### Distance to the site's neighbours, maximum gap near the Fermi level and change in volume per atom for gallium-doped crystals

Calculations with r2SCAN in the unnamed code gave the distance to the site's neighbours, maximum gap near the Fermi level and change in volume per atom shown here. The set covers 8 gallium-doped crystals.

| crystal | crystal structure | defect | mean distance to neighbours (Å) | max. gap near the Fermi level (eV) | change in volume (%) |
|---|---|---|---|---|---|
| CdTe | P3_121 | Ga-doped, cell of 24 atoms | 2.8262 | 0.261 | -0.202 |
| Zn4Cd2Te3S3 | Cm | Ga-doped, cell of 36 atoms | 2.5383 | 1.009 | -0.404 |
| MgGeP2 | Pna2_1 | Ga-doped, cell of 32 atoms | 2.3546 | 1.649 | 0.076 |
| Mg3Zn2O5 | Immm | Ga-doped, cell of 50 atoms | 2.0497 | 3.223 | 1.137 |
| ZnAl2O4 | spinel | Ga-doped, cell of 56 atoms | 1.9777 | 4.647 | 0.589 |
| Al2O3 | R-3c | Ga-doped, cell of 40 atoms | 1.9746 | 6.707 | 0.850 |
| YAlO3 | Pnma | Ga-doped, cell of 40 atoms | 1.9657 | 6.302 | 1.047 |
| BN | wurtzite | Ga-doped, cell of 72 atoms | 1.7916 | 5.711 | 2.314 |

The maximum gap near the Fermi level spans from 0.261 eV for Ga-doped CdTe to 6.707 eV for Ga-doped Al2O3. A larger maximum gap near the Fermi level usually goes with a smaller distance to the site's neighbours in this table.

Ga-doped Al2O3 goes against this. Its maximum gap near the Fermi level is larger than that of Ga-doped BN (6.707 eV against 5.711 eV). Yet its distance to the site's neighbours is larger (1.9746 Å against 1.7916 Å). Mean maximum gap near the Fermi level: 5.885 eV for the 3 crystals that contain aluminium, 2.371 eV for the others.